### Computed minimum direct gap and effective hole mass for crystals that contain sodium

The following table gives the minimum direct gap and effective hole mass of 12 crystals that contain sodium, as calculated with PBE+D3(BJ) in CP2K.

```
crystal        structure  minimum direct gap (eV)  hole mass (mₑ)
Na3Sb           P6_3/mmc                    0.388           0.158
KNa2SbBr6           P4/m                    0.753           0.472
KNa2SbCl6           P4/m                    1.135           0.488
NaSbTe2             R-3m                    0.989           0.494
Na2Te       antifluorite                    2.156           0.634
NaLaSO            P4/nmm                    3.203           0.730
Na2Bi2SeO3          Imm2                    1.601           0.854
BaNa2S2            P-3m1                    2.906           0.895
NaBr           rock salt                    4.151           0.969
Rb3Na2Br5         I4/mmm                    3.744           1.542
Na3SbO4            I-43m                    2.413           2.148
NaBCl4              Cmcm                    5.798           2.612
```

The minimum direct gap ranged from 0.388 eV for Na3Sb to 5.798 eV for NaBCl4. In most cases, a larger minimum direct gap was accompanied by a larger effective hole mass. An exception to this tendency was NaLaSO: its minimum direct gap was larger than that of Na3SbO4 (3.203 eV against 2.413 eV), yet its effective hole mass was smaller (0.730 mₑ against 2.148 mₑ). A mean minimum direct gap of 1.136 eV was found for the 5 crystals that contain antimony, and one of 3.366 eV for the rest.